### Calculated maximum atomic spin moment, density of states near the Fermi level and work function of films with (0001) faces

We calculated the maximum atomic spin moment, density of states near the Fermi level and work function of 7 films with (0001) faces. The method was PBEsol, and the program was SIESTA 5.4.2. The crystal structures were relaxed beforehand with PBE.

```
crystal         crystal structure                    film  max. spin moment of an atom (μB)  DOS within 0.2 eV of the Fermi level (states/eV per atom)  work function (eV)
Fe2Ni2Ru(0001)                  –  8 Å, Ru at the surface                             2.832                                                      1.107               3.680
Fe2Ni2W(0001)                   –   8 Å, W at the surface                             2.570                                                      1.163               3.086
Fe3Ni2(0001)                    –  8 Å, Fe at the surface                             3.247                                                      1.391               3.402
Co(0001)                      hcp                   6.0 Å                             1.728                                                      1.208               4.950
Fe2O3(0001)                  R-3c                   8.9 Å                             3.639                                                      0.833               3.798
FeCo2(0001)             CdI2 type                  12.3 Å                             2.561                                                      1.277               4.827
Fe3Re(0001)              P6_3/mmc                   8.1 Å                             1.710                                                      1.179               5.049
```

The maximum atomic spin moment and the work function tend to move in opposite ways. A larger maximum atomic spin moment usually comes with a smaller work function. Compare Fe2O3(0001) and Fe2Ni2W(0001): maximum atomic spin moment 3.639 μB and 2.570 μB, work function 3.798 eV and 3.086 eV. Here the crystal with the larger maximum atomic spin moment has the larger work function, against the trend.